## A table of surface energy, mean nearest-neighbour distance, minimum direct gap and ionisation energy for films with (100) faces

Here we look at 14 films with (100) faces. For each one, r2SCAN calculations in VASP 6.6.1 gave the surface energy, mean nearest-neighbour distance, minimum direct gap and ionisation energy shown in the table.

```
crystal	crystal structure	film	surface energy (J/m²)	mean nearest-neighbour distance (Å)	minimum direct gap (eV)	ionisation energy (eV)
Sc5InN6(100)	C2/m	14.3 Å	2.9	2.17	0.56	3.54
SiO2(100)	C222_1	13.0 Å	1.9	1.59	2.62	7.15
HfO2(100)	Pca2_1	10.4 Å	1.6	1.99	4.67	7.42
ScIn2N3(100)	Cmc2_1	10.7 Å	1.5	2.10	1.68	5.60
YOF(100)	P4/nmm	7.6 Å	1.1	2.19	4.99	5.51
AlGa2P3(100)	C2	5.8 Å	1.1	2.33	0.79	5.71
Mg2SeS(100)	Pmmn	5.6 Å	1.1	2.56	1.00	4.83
InCd2CuS4(100)	I-42m	5.6 Å	0.9	2.39	1.59	5.06
ZrGeO4(100)	Cmmm	6.5 Å	0.8	1.89	2.25	8.30
La2BiN(100)	P4/nmm	9.5 Å	0.8	2.53	0.74	3.04
AlInP2(100)	Pmn2_1	8.0 Å	0.7	2.37	2.39	5.89
In5Sb2As3(100)	I-4m2	6.7 Å	0.5	2.70	0.79	4.79
CdSb2(100)	Pna2_1	11.3 Å	0.3	2.81	1.17	4.58
GaTlSe2(100)	I4/mcm	8.0 Å	0.2	2.63	1.33	6.10
```

The largest minimum direct gap in the table belongs to YOF(100) (4.99 eV), the smallest to Sc5InN6(100) (0.56 eV). There is a clear tendency in the table. Crystals whose ionisation energy is higher usually have a minimum direct gap that is larger. Not every pair follows this. For ZrGeO4(100) and YOF(100) the ionisation energy is 8.30 eV and 5.51 eV, and the minimum direct gap is 2.25 eV and 4.99 eV, so ZrGeO4(100) has the higher ionisation energy but the smaller minimum direct gap. Likewise, AlGa2P3(100) has a higher ionisation energy than InCd2CuS4(100) (5.71 eV and 5.06 eV), while its minimum direct gap is smaller (0.79 eV and 1.59 eV).